**Defect formation energy, maximum shift of a host atom and density of states near the Fermi level for point defects in crystals that contain strontium**

Calculations with PBEsol in GPAW gave the defect formation energy, maximum shift of a host atom and density of states near the Fermi level shown here. The set covers 6 point defects in crystals that contain strontium.

<table>
<tr><th>crystal</th><th>crystal structure</th><th>defect</th><th>defect formation energy (eV)</th><th>max. shift of a host atom (Å)</th><th>DOS within 0.4 eV of the Fermi level (states/eV per atom)</th></tr>
<tr><td>SrZrAs2</td><td>R-3m</td><td>Sr vacancy, cell of 27 atoms</td><td>4.03</td><td>0.091</td><td>0.3</td></tr>
<tr><td>BaSrSi4</td><td>I-4m2</td><td>Si vacancy (site 1 of 2), cell of 29 atoms</td><td>0.77</td><td>0.181</td><td>0.3</td></tr>
<tr><td>SrCuP</td><td>P6_3/mmc</td><td>Cu vacancy, cell of 23 atoms</td><td>0.72</td><td>0.086</td><td>0.2</td></tr>
<tr><td>SrSnP</td><td>P4/nmm</td><td>P vacancy, cell of 23 atoms</td><td>1.07</td><td>0.257</td><td>0.3</td></tr>
<tr><td>SrHfB2C2</td><td>P-3m1</td><td>Sr vacancy, cell of 23 atoms</td><td>-1.13</td><td>0.019</td><td>0.2</td></tr>
<tr><td>SrZn13</td><td>Fm-3c</td><td>Sr interstitial, cell of 29 atoms</td><td>7.25</td><td>1.664</td><td>0.2</td></tr>
</table>

In most cases, where the defect formation energy is higher, the maximum shift of a host atom is larger. The Sr vacancy in SrZrAs2 goes against this. Its defect formation energy is higher than that of the Si vacancy in BaSrSi4 (4.03 eV against 0.77 eV). Yet its maximum shift of a host atom is smaller (0.091 Å against 0.181 Å). The defect formation energy spans from -1.13 eV for the Sr vacancy in SrHfB2C2 to 7.25 eV for the Sr interstitial in SrZn13.